The table below lists density, density of states near the Fermi level, mean nearest-neighbour distance and formation energy for 8 crystals of space group I4/mmm, all calculated with rev-vdW-DF2 in VASP.

```
crystal     density (g/cm³)  DOS within 0.2 eV of the Fermi level (states/eV per atom)  mean nearest-neighbour distance (Å)  formation energy (eV/atom)
NiPb2N2               9.550                                                       0.69                                 2.02                      0.5407
FePb2N2               8.780                                                       0.52                                 2.09                      0.5983
TlNi2S2               7.132                                                       0.94                                 2.45                     −0.4179
TiGe3                 6.377                                                       0.62                                 2.73                     −0.1082
ZnSn2Se3              5.927                                                       0.10                                 2.65                     −0.4139
LiCd2P2               4.635                                                       0.39                                 2.69                      0.0002
Ca2CuCl2O2            3.679                                                       0.12                                 2.32                     −2.2717
Mg2CuCl2O2            3.403                                                       0.13                                 2.22                     −1.5958
```

- Of all crystals in the table, FePb2N2 has the highest formation energy (0.5983 eV/atom) and Ca2CuCl2O2 the lowest formation energy (−2.2717 eV/atom).
- In most cases the crystal with the higher density also has the higher formation energy.
- TlNi2S2 and LiCd2P2 don't fit this. The density of TlNi2S2 is higher (7.132 g/cm³ vs. 4.635 g/cm³), but its formation energy of −0.4179 eV/atom is lower than the 0.0002 eV/atom of LiCd2P2.